We calculated the elastic constant C12 and longitudinal speed of sound of 9 crystals with the fcc structure with rVV10, using VASP, and collected the results in the table below.

\begin{tabular}{lrr}
\hline
crystal & C12 (GPa) & longitudinal speed of sound (km/s) \\
\hline
Au & 124.92 & 2.953 \\
Ag & 83.62 & 3.606 \\
Pt & 200.83 & 3.820 \\
Pd & 147.52 & 4.381 \\
Cu & 120.27 & 4.821 \\
Re & 260.68 & 5.414 \\
Ni & 153.30 & 5.943 \\
Tc & 221.70 & 6.490 \\
Al & 60.85 & 6.734 \\
\hline
\end{tabular}

Within this set of crystals, the longitudinal speed of sound showed no clear dependence on the elastic constant C12. The extremes of the longitudinal speed of sound were 6.734 km/s for Al and 2.953 km/s for Au.